We ran PW91 calculations in GPAW 26.7.0 on 6 crystals that contain oxygen, and the table shows the resulting elastic constant C12 and Poisson's ratio.

```
crystal         structure  C12 (GPa)  Poisson's ratio
MgO             rock salt         91            0.189
BaSnO3   cubic perovskite         79            0.228
CaSnO3   cubic perovskite         79            0.265
ZnO           zinc blende        119            0.359
CdO           zinc blende         90            0.410
HgO           zinc blende         80            0.466
```

The series ZnO 119 GPa, CdO 90 GPa, HgO 80 GPa replaces one element by the next heavier one in its group, and the elastic constant C12 decreases each time. We could not find any clear connection between the Poisson's ratio and the elastic constant C12 in these crystals. Averaged over the 3 crystals that have the zinc-blende structure, the elastic constant C12 is 96 GPa, compared with 83 GPa for the rest.